Calculations with MACE-MPA-0, carried out in MACE 0.3.16, provided the density, mean nearest-neighbour distance and formation energy of the 9 crystals of three elements given in the table.

| crystal | structure | density (g/cm³) | mean nearest-neighbour distance (Å) | formation energy (eV/atom) |
|---|---|---|---|---|
| Na2SO4 | Cmcm | 2.6 | 1.74 | −1.9685 |
| Hf3V2N5 | Immm | 10.9 | 2.16 | −1.4870 |
| Zn7CdS8 | P3m1 | 4.1 | 2.37 | −0.7834 |
| Ni8SiGe3 | P-6m2 | 8.5 | 2.37 | −0.3289 |
| LaAl2B | P6_222 | 4.5 | 2.43 | −0.2049 |
| GaInSb2 | Pmn2_1 | 5.4 | 2.73 | −0.1348 |
| Fe5Co2Pt3 | P4/mmm | 12.4 | 2.56 | −0.1185 |
| AlAuSn2 | P-3m1 | 8.0 | 2.79 | −0.1092 |
| ReW6Mo | P-4m2 | 17.9 | 2.59 | 0.1345 |

The highest formation energy in the table is found for ReW6Mo, at 0.1345 eV/atom, and the lowest for Na2SO4, at −1.9685 eV/atom. In general, a higher formation energy is accompanied by a larger mean nearest-neighbour distance. Counter to this tendency, the mean nearest-neighbour distance of Fe5Co2Pt3 (2.56 Å) is smaller than that of GaInSb2 (2.73 Å), even though the formation energy of Fe5Co2Pt3 is higher (−0.1185 eV/atom vs −0.1348 eV/atom).